The table lists 7 zinc-doped crystals with their density of states near the Fermi level, distance to the site's neighbours and change in volume per atom, calculated with PBE in Quantum ESPRESSO.

| crystal | crystal structure | defect | DOS within 0.4 eV of the Fermi level (states/eV per atom) | mean distance to neighbours (Å) | change in volume (%) |
|---|---|---|---|---|---|
| Ru | fcc | Zn-doped, cell of 27 atoms | 1.05 | 2.74 | 0.18 |
| HfFe2 | cubic Laves | Zn-doped, cell of 24 atoms | 0.79 | 2.52 | 0.36 |
| AlPt3 | Cu3Au type | Zn-doped, cell of 32 atoms | 0.64 | 2.78 | 0.07 |
| PdPb2 | I4/mcm | Zn-doped, cell of 24 atoms | 0.46 | 3.03 | 1.27 |
| CuAu7 | Fm-3m | Zn-doped, cell of 32 atoms | 0.30 | 2.92 | 0.33 |
| MgAu | CsCl type | Zn-doped, cell of 32 atoms | 0.30 | 2.89 | −0.03 |
| Ag | fcc | Zn-doped, cell of 27 atoms | 0.26 | 2.90 | −0.67 |

Of all entries, Zn-doped PdPb2 has the largest distance to the site's neighbours (3.03 Å) and Zn-doped HfFe2 has the smallest (2.52 Å). The density of states near the Fermi level and the distance to the site's neighbours tend to move in opposite directions: a higher density of states near the Fermi level usually means a smaller distance to the site's neighbours. Zn-doped PdPb2 and Zn-doped Ag go against this tendency: Zn-doped PdPb2 has the higher density of states near the Fermi level (0.46 states/eV per atom against 0.26 states/eV per atom), yet its distance to the site's neighbours, 3.03 Å, is larger than that of Zn-doped Ag, 2.90 Å.